Here we compare 11 point defects in crystals that contain germanium by their maximum gap near the Fermi level and defect formation energy. The values are not measured but calculated, with r2SCAN in GPAW.

```
crystal     crystal structure                                             defect  max. gap near the Fermi level (eV)  defect formation energy (eV)
GeO2                 P4_12_12                        O vacancy, cell of 23 atoms                                 4.3                          0.65
Ge2SiN4                P2_1/m  Si-on-Ge antisite (site 2 of 2), cell of 28 atoms                                 3.5                         −2.48
Ge4Se7S                    C2   S-on-Se antisite (site 3 of 4), cell of 36 atoms                                 2.1                         −0.14
Si3Ge3N8                   Pm         Ge vacancy (site 2 of 3), cell of 27 atoms                                 2.1                          9.08
Ge4SnTe4S                 R3m         Ge vacancy (site 1 of 4), cell of 29 atoms                                 0.9                          0.54
Ge7Te6Se                   R3  Se-on-Te antisite (site 1 of 2), cell of 28 atoms                                 0.6                         −0.23
Si4Ge5Sn                 Imm2  Sn-on-Ge antisite (site 2 of 5), cell of 30 atoms                                 0.5                          0.36
Ge2TeSe                    Cm  Se-on-Te antisite (site 1 of 3), cell of 36 atoms                                 0.4                         −0.30
Hf2NiPtGe2              P-4m2                Ni-on-Pt antisite, cell of 24 atoms                                 0.4                          0.83
Si3Ge5Sn2                Imm2  Ge-on-Si antisite (site 1 of 2), cell of 30 atoms                                 0.3                         −0.08
SiGe                 wurtzite                       Si vacancy, cell of 35 atoms                                 0.2                          2.92
```

In this table, defect formation energy and maximum gap near the Fermi level show no clear relation to each other. The highest defect formation energy in the table belongs to the Ge vacancy in Si3Ge3N8, at 9.08 eV, and the lowest to the Si-on-Ge antisite in Ge2SiN4, at −2.48 eV.